Band gaps in a set of crystals of two elements

Below are the band gaps of 14 crystals of two elements. They were calculated with PBE0. The program was the unnamed code. The mean atomic mass is not a result of the calculations. It follows from the formula of each crystal.

| crystal | structure | band gap (eV) | mean atomic mass (u) |
|---|---|---|---|
| CaF2 | fluorite | 10.13 | 26 |
| SrF2 | fluorite | 9.76 | 42 |
| RbCl | rock salt | 6.99 | 60 |
| NaH | rock salt | 5.62 | 12 |
| KI | NiAs type | 5.54 | 83 |
| NaI | rock salt | 5.34 | 75 |
| SiS2 | Ibam | 4.62 | 31 |
| CuI | wurtzite | 3.28 | 95 |
| AlAs | wurtzite | 3.07 | 51 |
| CdS | wurtzite | 2.83 | 72 |
| Mg3Sb2 | P-3m1 | 1.30 | 63 |
| TiSi | zinc blende | 1.23 | 38 |
| InSb | zinc blende | 0.91 | 118 |
| SiC | rock salt | 0.63 | 20 |

The largest band gap belongs to CaF2. The smallest band gap belongs to SiC. Sorting these crystals by band gap gives no clear pattern in the mean atomic mass.